### Table of volume per atom and density for crystals of two elements

The table below lists the volume per atom and density of 12 crystals of two elements, as calculated with PBEsol in ABINIT 10.8.3.

\begin{tabular}{lrr}
\hline
crystal & volume per atom (Å³) & density (g/cm³) \\
\hline
SiO2 (C222\_1) & 15.29 & 2.2 \\
K3As (P6\_3/mmc) & 36.57 & 2.2 \\
Si11Ge (P3m1) & 20.24 & 2.6 \\
CsBr (zinc blende) & 65.77 & 2.7 \\
Ga2S3 (R-3c) & 17.98 & 4.4 \\
AlAg (R-3m) & 16.19 & 6.9 \\
TlCl (CsCl type) & 26.75 & 7.4 \\
TaSi2 (P6\_422) & 14.30 & 9.2 \\
CuPd (CsCl type) & 13.00 & 10.9 \\
WB2 (P6\_3/mmc) & 9.09 & 12.5 \\
Mn3Pt (Cu3Au type) & 11.59 & 12.9 \\
WB (I4\_1/amd) & 10.28 & 15.7 \\
\hline
\end{tabular}

On the whole, the crystals with the higher density are those with the smaller volume per atom. Not every pair follows this pattern. For TlCl the density is 7.4 g/cm³ and for SiO2 it is 2.2 g/cm³, so TlCl has the higher density, yet the volume per atom of TlCl, 26.75 Å³, is larger than the 15.29 Å³ of SiO2.

The higher density of TlCl despite its larger volume per atom is explained by its higher mean atomic mass, 120 u compared with 20 u for SiO2. CsBr shows the largest volume per atom in the table (65.77 Å³), while the smallest belongs to WB2 (9.09 Å³).